Listed here are 12 crystals that contain potassium with their mean nearest-neighbour distance and effective electron mass, calculated at the PBE level using CP2K 2026.2. Calculations of this kind do not show whether all of these crystals can be made, and some of them exist only on paper.

```
crystal              mean nearest-neighbour distance (Å)  electron mass (mₑ)
K2SiO3 (C2/c)                                      1.991                0.54
KLaTi2O6 (I-42m)                                   2.105                1.02
K2Te (antifluorite)                                3.584                0.30
K2PdC2 (P-3m1)                                     2.132                0.37
KI (CsCl type)                                     3.757                0.29
K6NbPSe8 (R3)                                      2.710                0.52
KYTi2O6 (Amm2)                                     2.010                1.72
KClO3 (R3m)                                        1.792                1.47
K2Se (antifluorite)                                3.364                0.32
K2SnPbCl6 (P4/mmm)                                 3.045                0.24
KInBr2 (P-3m1)                                     3.368                0.40
K6ZnS4 (P6_3mc)                                    2.843                0.35
```

The table shows a general trend of smaller effective electron masses in crystals with larger mean nearest-neighbour distances. The tendency does not hold for K2Te and K2SnPbCl6. The mean nearest-neighbour distance is 3.584 Å for K2Te and 3.045 Å for K2SnPbCl6, so it is larger for K2Te, whereas the effective electron mass of K2Te (0.30 mₑ) is larger than that of K2SnPbCl6 (0.24 mₑ). The mean effective electron mass is 1.19 mₑ for the 4 crystals that contain oxygen and 0.35 mₑ for the others. The mean nearest-neighbour distance does not separate KLaTi2O6 and K2PdC2 (2.105 Å against 2.132 Å), but the effective electron mass does, at 1.02 mₑ and 0.37 mₑ. KYTi2O6 has the largest effective electron mass in the table, at 1.72 mₑ, while K2SnPbCl6 has the smallest, at 0.24 mₑ.